### Computed mean nearest-neighbour distance and density for a set of crystals of space group P-6m2

Here you find 8 crystals of space group P-6m2 with their mean nearest-neighbour distance and density, each calculated with PBE in VASP.

| crystal | mean nearest-neighbour distance (Å) | density (g/cm³) |
|---|---|---|
| WMo7N8 | 2.163 | 9.9 |
| ZrHf | 3.152 | 9.8 |
| Ni4Si3Ge3 | 2.381 | 6.3 |
| MgCr6Al2GaAs3 | 2.553 | 6.2 |
| Zr6AlSiC4 | 2.404 | 5.8 |
| La2Y2Si3 | 2.786 | 4.1 |
| Li2VZnO4 | 1.907 | 3.9 |
| Cs6CdNiO2 | 3.125 | 3.7 |

In this table the density does not follow the mean nearest-neighbour distance in any clear way. With mean nearest-neighbour distances of 3.152 Å and 3.125 Å, ZrHf and Cs6CdNiO2 are close in mean nearest-neighbour distance, yet their densities (9.8 g/cm³ against 3.7 g/cm³) are clearly apart. The density is highest for WMo7N8, at 9.9 g/cm³, and lowest for Cs6CdNiO2, at 3.7 g/cm³.

Compared with measurements, PBE typically gives slightly larger volumes and therefore slightly lower densities.